**Crystals of space group Amm2 that contain carbon, calculated volume per atom, formation energy and maximum zone-centre phonon frequency without LO shift**

The table lists volume per atom, formation energy and maximum zone-centre phonon frequency without LO shift for 10 crystals of space group Amm2 that contain carbon, calculated with SevenNet-l3i5 in SevenNet.

```
crystal    volume per atom (Å³)  formation energy (eV/atom)  max. phonon at Γ, no LO shift (cm⁻¹)
V7WCN5                    9.988                     -0.7888                                   717
Nb2WCN2                  11.004                     -0.4778                                   593
TaNb2C3                  11.727                     -0.1481                                   500
Ta7WCN5                  11.986                     -0.7578                                   596
Nb7WCN5                  12.218                     -0.7384                                   572
LaDyNi2C4                13.062                     -0.3761                                  1341
BaB3C5                   14.030                     -0.0333                                  1286
RbB3C5                   14.823                      0.0766                                  1351
CsB3C5                   15.544                      0.0700                                  1349
Ge7C                     20.748                      0.2880                                   493
```

The highest formation energy belongs to Ge7C (0.2880 eV/atom), the lowest to V7WCN5 (-0.7888 eV/atom). Where the formation energy is higher, the volume per atom is usually larger too. Compare Nb2WCN2 and Ta7WCN5: the formation energy is higher for Nb2WCN2 (-0.4778 eV/atom, against -0.7578 eV/atom), but the volume per atom is smaller (11.004 Å³, against 11.986 Å³). Split by whether they contain tungsten, the crystals give mean formation energy values of -0.6907 eV/atom (4 crystals) and -0.0205 eV/atom (the rest). Going down the group gives no steady trend in the formation energy: V7WCN5 -0.7888 eV/atom, Nb7WCN5 -0.7384 eV/atom, Ta7WCN5 -0.7578 eV/atom.